### Films that contain phosphorus: mean nearest-neighbour distance, electron affinity and band gap

The table below lists the mean nearest-neighbour distance, electron affinity and band gap of 11 films that contain phosphorus, all calculated at the r2SCAN level with the unnamed code.

\begin{tabular}{lrrrrr}
\hline
crystal & crystal structure & film & mean nearest-neighbour distance (Å) & electron affinity (eV) & band gap (eV) \\
\hline
AlBP2(100) & C2/m & 5.9 Å & 2.00 & 4.8 & 0.2 \\
GaIn2AsP2(010) & Cc & 6.2 Å & 2.42 & 4.7 & 0.8 \\
Al3As2P(11-20) & P3m1 & 10.0 Å & 2.39 & 4.5 & 1.2 \\
InBPN(11-20) & P3m1 & 5.1 Å & 1.74 & 4.4 & 0.7 \\
Ag3PSe4(100) & Pmn2\_1 & 15.7 Å & 2.37 & 4.3 & 1.2 \\
GaP(110) & zinc blende & 15.4 Å & 2.34 & 4.2 & 1.4 \\
GaIn3P4(010) & Cm & 10.2 Å & 2.44 & 4.1 & 1.4 \\
ZnAlPS(11-20) & R3m & 13.4 Å & 2.30 & 3.9 & 2.2 \\
In2SbP(110) & – & 8 Å, Sb at the surface & 2.59 & 3.7 & 0.9 \\
Al2GaP3(11-20) & P3m1 & 3.9 Å & 2.28 & 3.7 & 2.5 \\
MgZn2P2(11-20) & P-3m1 & 7.8 Å & 2.43 & 3.4 & 1.4 \\
\hline
\end{tabular}

There is a general tendency for the electron affinity to be smaller in those crystals whose band gap is larger. Compare GaP(110) with In2SbP(110): the band gap is larger for GaP(110) (1.4 eV, against 0.9 eV), whereas the electron affinity is larger (4.2 eV, against 3.7 eV).